**Zirconium-doped crystals: distance to the site's neighbours and substitution energy**

The table lists the distance to the site's neighbours and substitution energy of 10 zirconium-doped crystals. All values were calculated with MACE-MPA-0 in MACE.

| crystal | crystal structure | defect | mean distance to neighbours (Å) | substitution energy (eV) |
|---|---|---|---|---|
| TiTaNbC3 | P3m1 | Zr-doped, cell of 24 atoms | 2.271 | 0.2 |
| TiZn2O4 | P4_322 | Zr-doped, cell of 28 atoms | 2.114 | -0.4 |
| Ta2O5 | Cmmm | Zr-doped, cell of 28 atoms | 2.106 | 0.3 |
| Sc5Ge3 | P6_3/mcm | Zr-doped, cell of 32 atoms | 2.876 | 0.2 |
| KNbO3 | Amm2 | Zr-doped, cell of 40 atoms | 2.138 | -0.5 |
| TaNbCo6 | Fm-3m | Zr-doped, cell of 32 atoms | 2.633 | 0.5 |
| HfCr3N4 | Pm-3m | Zr-doped, cell of 32 atoms | 2.226 | -2.8 |
| LaAl2BiO6 | R32 | Zr-doped, cell of 40 atoms | 2.209 | -3.9 |
| TiSe2 | – | Zr-doped, sheet, cell of 36 atoms | 2.689 | -0.5 |
| HfTaC2 | R-3m | Zr-doped, cell of 28 atoms | 2.321 | 0.3 |

By distance to the site's neighbours, Zr-doped Sc5Ge3 comes out on top with 2.876 Å and Zr-doped Ta2O5 at the bottom with 2.106 Å. There is no obvious link between the substitution energy and the distance to the site's neighbours here. The 4 crystals that contain oxygen have a mean distance to the site's neighbours of 2.142 Å, the rest one of 2.503 Å.

All defects here are neutral, and their energies assume atoms are exchanged with the pure elements.